Calculated band gap and surface energy for films with (11-20) faces

The table lists the band gap and surface energy of 16 films with (11-20) faces, calculated with PBE in Quantum ESPRESSO 7.5.

| crystal | crystal structure | film | band gap (eV) | surface energy (J/m²) |
|---|---|---|---|---|
| AgAu(11-20) | WC type | 5.9 Å | 0.0 | 0.905 |
| Ni2SbTe2(11-20) | P6_3/mmc | 3.9 Å | 0.0 | 0.500 |
| Ru(11-20) | hcp | 5.4 Å | 0.0 | 3.338 |
| K2HCl(11-20) | R-3m | 6.4 Å | 2.8 | 0.262 |
| CoPdO2(11-20) | R-3m | 8.6 Å | 0.0 | 1.461 |
| RbClO3(11-20) | R3m | 12.1 Å | 5.2 | 0.108 |
| ZnS(11-20) | P6_3mc | 7.7 Å | 2.6 | 0.384 |
| Nb3VN4(11-20) | P-6m2 | 5.8 Å | 0.0 | 2.719 |
| AlAg(11-20) | R-3m | 10.4 Å | 0.0 | 0.824 |
| NiPdBi2(11-20) | P-3m1 | 6.4 Å | 0.0 | 0.763 |
| InAu2SnSb2(11-20) | R3m | 7.3 Å | 0.0 | 0.348 |
| AlBAs2(11-20) | R3m | 5.6 Å | 0.0 | 0.656 |
| PdBi(11-20) | NiAs type | 4.3 Å | 0.0 | 0.524 |
| Ti2CN(11-20) | R-3m | 9.1 Å | 0.0 | 3.164 |
| Ga2AsP(11-20) | P3m1 | 7.9 Å | 1.6 | 0.530 |
| SnPbSeS(11-20) | R3m | 8.5 Å | 1.1 | 0.178 |

RbClO3(11-20) shows the lowest surface energy, 0.108 J/m², and Ru(11-20) the highest, 3.338 J/m². A larger band gap tends to go with a lower surface energy. Ga2AsP(11-20) and InAu2SnSb2(11-20) go against this tendency: Ga2AsP(11-20) has the larger band gap (1.6 eV against 0.0 eV), yet its surface energy is higher (0.530 J/m² against 0.348 J/m²). Likewise, ZnS(11-20) shows a larger band gap than SnPbSeS(11-20) (2.6 eV versus 1.1 eV) and still has a surface energy (0.384 J/m²) that is higher than that of SnPbSeS(11-20) (0.178 J/m²).